### Table of lattice parameter a and isotopically pure lattice thermal conductivity at 300 K for crystals of space group P-43m that contain tellurium

This step of the workflow collects the lattice parameter a and isotopically pure lattice thermal conductivity at 300 K of 6 crystals of space group P-43m that contain tellurium, each calculated with r2SCAN using the unnamed code.

```
crystal    a (Å)  lattice thermal conductivity at 300 K, single isotopes (W/(m K))
Cd4TeS3   6.0475                                                               6.1
Zn3CdTe4  6.2258                                                               8.3
Cd4Te3S   6.3868                                                               4.1
ZnCd3Te4  6.4459                                                               5.3
ZnHg3Te4  6.4555                                                               1.0
Zn3HgTe4  6.2267                                                               3.5
```

The lattice parameter a ranges from 6.0475 Å for Cd4TeS3 to 6.4555 Å for ZnHg3Te4. As a general tendency, the isotopically pure lattice thermal conductivity at 300 K and the lattice parameter a move in opposite directions: crystals whose isotopically pure lattice thermal conductivity at 300 K is higher usually have a smaller lattice parameter a. Zn3HgTe4 and ZnCd3Te4 are one counterexample. The isotopically pure lattice thermal conductivity at 300 K of ZnCd3Te4 (5.3 W/(m K)) is higher than that of Zn3HgTe4 (3.5 W/(m K)), but the lattice parameter a of ZnCd3Te4 (6.4459 Å) is larger than that of Zn3HgTe4 (6.2267 Å).